Crystals that contain zirconium: elastic constant C13, mean nearest-neighbour distance and elastic constant C12

The table below lists elastic constant C13, mean nearest-neighbour distance and elastic constant C12 for 14 crystals that contain zirconium. These are calculated values, obtained with PET-OMat-S using UPET.

\begin{tabular}{lrrrr}
\hline
crystal & structure & C13 (GPa) & mean nearest-neighbour distance (Å) & C12 (GPa) \\
\hline
ZrCrMo4N6 & P3m1 & 207.5 & 2.153 & 157 \\
ZrTa5C6 & P-3m1 & 191.0 & 2.244 & 162 \\
ZrSi4GeN8 & I-4 & 164.6 & 1.777 & 216 \\
Zr4CN3 & I4/mmm & 111.4 & 2.301 & 112 \\
Zr2HfCN2 & I4/mmm & 111.0 & 2.292 & 169 \\
Zr2Nb4C3 & P-3m1 & 102.9 & 2.228 & 101 \\
Zr4Hf2Ni3Pt3Ge6 & P-4m2 & 97.9 & 2.600 & 77 \\
ZrCo6SiGe5 & P-6m2 & 91.9 & 2.429 & 97 \\
Zr2Si3C5 & P3m1 & 82.8 & 1.971 & 82 \\
ZrS & P4/nmm & 58.6 & 2.624 & 119 \\
Zr4As4C & I4/mmm & 55.5 & 2.527 & 74 \\
SrZrPd2As2 & R3m & 48.1 & 2.671 & 60 \\
ZrIn8 & I4/mmm & 33.1 & 3.206 & 65 \\
ZrSnS4 & P-4m2 & 24.4 & 2.527 & 12 \\
\hline
\end{tabular}

The largest mean nearest-neighbour distance in the table belongs to ZrIn8 (3.206 Å), and the smallest to ZrSi4GeN8 (1.777 Å). Crystals with a higher elastic constant C13 tend to have a smaller mean nearest-neighbour distance, though this is a tendency rather than a strict rule.

Zr4CN3 and Zr2Si3C5 are a case where the trend breaks. Although Zr4CN3 has the higher elastic constant C13, at 111.4 GPa versus 82.8 GPa, its mean nearest-neighbour distance is larger, at 2.301 Å versus 1.971 Å. ZrSnS4 and ZrS break the pattern as well. Although ZrS has the higher elastic constant C13 (58.6 GPa, compared with 24.4 GPa for ZrSnS4), its mean nearest-neighbour distance of 2.624 Å is larger than the 2.527 Å of ZrSnS4.